Table of volume per atom, density and band gap for crystals of space group Cmcm

The table lists the volume per atom, density and band gap of 8 crystals of space group Cmcm, calculated with PBEsol in ABINIT. The column of mean atomic mass is derived from the formula rather than calculated.

| crystal | volume per atom (Å³) | density (g/cm³) | mean atomic mass (u) | band gap (eV) |
|---|---|---|---|---|
| Si | 21.56 | 2.2 | 28.09 | 0.40 |
| CaSi | 22.99 | 2.5 | 34.08 | 0.00 |
| AlMoB | 11.50 | 6.4 | 44.58 | 0.00 |
| Sn | 37.67 | 5.2 | 118.71 | 0.00 |
| Li4SnO4 | 10.47 | 3.7 | 23.39 | 2.74 |
| MgSO4 | 11.88 | 2.8 | 20.06 | 5.64 |
| ZrNi | 16.16 | 7.7 | 74.96 | 0.00 |
| K2AuBi | 34.27 | 5.9 | 121.04 | 0.91 |

At the extremes of volume per atom stand Sn with 37.67 Å³ and Li4SnO4 with 10.47 Å³. A higher mean atomic mass mostly goes with a larger volume per atom. An exception is AlMoB: its mean atomic mass is higher than that of Si (44.58 u against 28.09 u), yet its volume per atom is smaller (11.50 Å³ against 21.56 Å³).